Calculated density and effective electron mass of crystals of three elements

The table below lists the density and effective electron mass of 8 crystals of three elements. All values were calculated with r2SCAN+D3(BJ) in VASP.

```
crystal             density (g/cm³)  electron mass (mₑ)
WMoSe4 (P-6m2)                8.041                 0.5
Sb6Te7Se2 (C2/m)              6.249                 0.1
WMo3S8 (Cm)                   5.644                 0.7
Ga5InTe6 (Cm)                 5.436                 0.3
In4Se3S (P-6m2)               5.239                 0.1
GaIn3S4 (Cm)                  4.478                 0.2
BeBrCl (Ima2)                 2.841                 0.6
H2SO4 (P2_12_12_1)            2.346                 0.5
```

The density ranges from 2.346 g/cm³ for H2SO4 to 8.041 g/cm³ for WMoSe4. For these crystals, the density does not follow the effective electron mass in any clear way. The 3 crystals that contain selenium have a mean density of 6.510 g/cm³, against 4.149 g/cm³ for the rest.